The following table holds 10 crystals of space group I-4m2 together with their volume per atom, effective electron mass and minimum direct gap, all calculated by me with LDA in VASP. With LDA, volumes usually come out slightly smaller than measured, which makes the densities slightly too high.

```
crystal     volume per atom (Å³)  electron mass (mₑ)  minimum direct gap (eV)
ZrHfSiGeO8                10.993                1.32                     4.97
LuScAs2O8                 11.799                0.48                     3.74
AlB2N3                     7.141                0.43                     3.49
ScTaO4                    12.828                0.46                     2.92
SnSiO4                    11.009                0.32                     2.88
Zn4CdS5                   19.648                0.16                     1.74
Al2GaAs3                  22.370                0.10                     1.25
Mg2CdHg2S5                23.463                0.13                     0.84
Cd4HgSeS4                 24.836                0.06                     0.47
Al2InSb2As                28.037                0.05                     0.37
```

The minimum direct gap and the volume per atom tend to move in opposite directions: where the minimum direct gap is larger, the volume per atom is mostly smaller. I note an exception in ZrHfSiGeO8 and AlB2N3: ZrHfSiGeO8 has the larger minimum direct gap (4.97 eV, against 3.49 eV for AlB2N3), while its volume per atom of 10.993 Å³ is larger than the 7.141 Å³ of AlB2N3. The 4 crystals that contain oxygen have a mean volume per atom of 11.657 Å³. For the others the mean is 20.916 Å³.